Computed density and volume per atom of crystals that contain cadmium

For 6 crystals that contain cadmium we calculated the density and volume per atom with PBEsol in VASP, and the table collects the results. The column with the mean atomic mass needs no calculation at all. You can read it off the formula.

| crystal | structure | density (g/cm³) | mean atomic mass (u) | volume per atom (Å³) |
|---|---|---|---|---|
| BeCd2O3 | Amm2 | 6.8 | 47 | 11.44 |
| Zn2CdN2 | P-3m1 | 7.4 | 54 | 12.09 |
| CdF2 | P6_3mc | 6.3 | 50 | 13.30 |
| CdAg3 | Cu3Au type | 10.5 | 109 | 17.30 |
| Cd3Ir | Cu3Au type | 12.7 | 132 | 17.35 |
| In2CdS4 | spinel | 4.9 | 67 | 22.86 |

Of all the crystals here, In2CdS4 has the largest volume per atom, at 22.86 Å³, and BeCd2O3 has the smallest, at 11.44 Å³. If you sort by volume per atom, the mean atomic mass tends to climb along with it. It is a tendency, not a strict rule. CdF2 and Zn2CdN2 go against the trend. CdF2 has the larger volume per atom of the two (13.30 Å³ versus 12.09 Å³), but its mean atomic mass of 50 u is lower than the 54 u we get for Zn2CdN2.